Point defects in crystals that contain tellurium: maximum shift of a host atom, outward shift of the neighbours and gap between filled and empty levels

The 8 point defects in crystals that contain tellurium in the table below are compared by their maximum shift of a host atom, outward shift of the neighbours and gap between filled and empty levels, which were computed with the unnamed code at the r2SCAN level.

| crystal | crystal structure | defect | max. shift of a host atom (Å) | mean outward shift of neighbours (Å) | gap between filled and empty levels (eV) |
|---|---|---|---|---|---|
| Li2ZrTeO6 | R3 | Li vacancy (site 1 of 2), cell of 39 atoms | 0.129 | 0.122 | 0.0 |
| Li4Nb3Mn3Te2O16 | Cm | Mn-on-Li antisite (site 4 of 4), cell of 28 atoms | 0.203 | 0.003 | 0.3 |
| Zn2TeSe | P-4m2 | Zn-on-Te antisite, cell of 32 atoms | 0.644 | −0.208 | 1.3 |
| MgZnCdTe3 | P3m1 | Te vacancy (next to 4 Mg), cell of 47 atoms | 0.523 | −0.333 | 1.3 |
| Ge3SnTe2Se2 | Pm | Ge vacancy (site 1 of 3), cell of 31 atoms | 0.243 | 0.188 | 0.0 |
| Bi3SbTe5Se | – | Se-on-Bi antisite (site 1 of 3), sheet, cell of 20 atoms | 0.719 | 0.036 | 0.0 |
| MgZn6Te7 | R3m | Zn vacancy (site 6 of 6), cell of 41 atoms | 0.134 | −0.126 | 0.0 |
| MgZn2Te3 | Cm | Te vacancy (site 1 of 6), cell of 35 atoms | 1.281 | −0.012 | 1.8 |

At 0.188 Å, the outward shift of the neighbours of the Ge vacancy in Ge3SnTe2Se2 is the largest in the table, whereas the Te vacancy in MgZnCdTe3 has the smallest outward shift of the neighbours, with −0.333 Å. There is a tendency in the table for a larger gap between filled and empty levels to go together with a smaller outward shift of the neighbours, even if not every crystal fits it.

One exception can be seen when comparing the Mn-on-Li antisite in Li4Nb3Mn3Te2O16 with the Zn vacancy in MgZn6Te7. Although the Mn-on-Li antisite in Li4Nb3Mn3Te2O16 has the larger gap between filled and empty levels (0.3 eV against 0.0 eV), its outward shift of the neighbours of 0.003 Å is larger than that of the Zn vacancy in MgZn6Te7, which is −0.126 Å. A mean outward shift of the neighbours of −0.170 Å is found for the 4 crystals that contain zinc, against 0.087 Å for all the others.